## Density of states near the Fermi level and work function calculated for single layers that contain selenium

The 9 single layers that contain selenium in the table below were treated with PBEsol in SIESTA 5.4.2, and their calculated density of states near the Fermi level and work function are listed.

```
crystal     DOS within 0.2 eV of the Fermi level (states/eV per atom)  work function (eV)
TiSe2                                                            0.28               5.489
HfVSe4                                                           0.48               5.467
Ta2PdSe6                                                         0.15               5.204
CrSe2                                                            0.79               5.692
AlPTe2Se2                                                        0.40               5.238
HfSnTe2Se2                                                       0.25               5.546
VSnSe4                                                           0.48               5.560
ZrSnSe4                                                          0.22               5.986
TaSnSe4                                                          0.44               5.394
```

Of the crystals considered, ZrSnSe4 has the largest work function, at 5.986 eV, whereas Ta2PdSe6, at 5.204 eV, has the smallest. The data show no consistent trend linking the work function to the density of states near the Fermi level. Averaged over the 4 crystals that contain tin, the work function is 5.622 eV. For the other crystals the mean is 5.418 eV.